## Table of calculated surface energy, density of states near the Fermi level and mean nearest-neighbour distance: films with (001) faces

For 17 films with (001) faces, the surface energy, density of states near the Fermi level and mean nearest-neighbour distance were calculated with PBEsol using Quantum ESPRESSO, and the results are given in the table.

| crystal | crystal structure | film | surface energy (J/m²) | DOS within 0.2 eV of the Fermi level (states/eV per atom) | mean nearest-neighbour distance (Å) |
|---|---|---|---|---|---|
| CoNi(001) | Pmmn | 4.3 Å | 3.489 | 1.57 | 2.2961 |
| Co(001) | fcc | 8.7 Å | 2.980 | 1.16 | 2.4178 |
| RhRu2(001) | C2/m | 12.3 Å | 2.836 | 1.15 | 2.6002 |
| MnFe2Ni3(001) | P2/m | 6.1 Å | 2.516 | 1.08 | 2.4404 |
| CaBi2(001) | Cmcm | 4.5 Å | 0.576 | 0.82 | 3.0659 |
| Ta2B(001) | Pbcn | 11.3 Å | 3.158 | 0.59 | 2.1933 |
| Ta3V2C5(001) | Immm | 23.0 Å | 3.826 | 0.52 | 2.1353 |
| ZrNbP(001) | Pnma | 16.5 Å | 2.277 | 0.51 | 2.5720 |
| HfN(001) | rock salt | 9.1 Å | 1.780 | 0.46 | 2.1769 |
| PdSb2(001) | Pa-3 | 9.7 Å | 0.680 | 0.44 | 2.6297 |
| Ti2NbN3(001) | Immm | 9.1 Å | 2.752 | 0.43 | 2.0602 |
| NaHg(001) | Cmcm | 5.1 Å | 0.300 | 0.39 | 3.0478 |
| TiTa2C3(001) | Immm | 9.3 Å | 4.041 | 0.34 | 2.1471 |
| PtSi(001) | Pnma | 11.8 Å | 1.729 | 0.28 | 2.4026 |
| Ag(001) | fcc | 10.3 Å | 1.099 | 0.26 | 2.8441 |
| YSb(001) | rock salt | 12.2 Å | 0.639 | 0.14 | 3.0202 |
| YP(001) | rock salt | 16.8 Å | 0.847 | 0.10 | 2.7728 |

Across the table, a larger mean nearest-neighbour distance mostly coincides with a lower surface energy. The tendency does not hold for CoNi(001) and Ti2NbN3(001). With a mean nearest-neighbour distance of 2.2961 Å, CoNi(001) exceeds Ti2NbN3(001) (2.0602 Å), but its surface energy, 3.489 J/m², is higher than that of Ti2NbN3(001), 2.752 J/m².

The tendency is also broken by Co(001) and HfN(001). The mean nearest-neighbour distance of Co(001) (2.4178 Å) is larger than that of HfN(001) (2.1769 Å), but the surface energy of Co(001) (2.980 J/m²) is higher than the 1.780 J/m² reported for HfN(001). Despite almost equal mean nearest-neighbour distances, 2.1769 Å for HfN(001) and 2.1471 Å for TiTa2C3(001), the two differ markedly in surface energy: 1.780 J/m² against 4.041 J/m². For the remaining crystals the mean surface energy is 1.750 J/m², whereas for the 3 crystals that contain tantalum it is 3.675 J/m². The highest surface energy in the table is found for TiTa2C3(001) (4.041 J/m²), and the lowest surface energy for NaHg(001) (0.300 J/m²).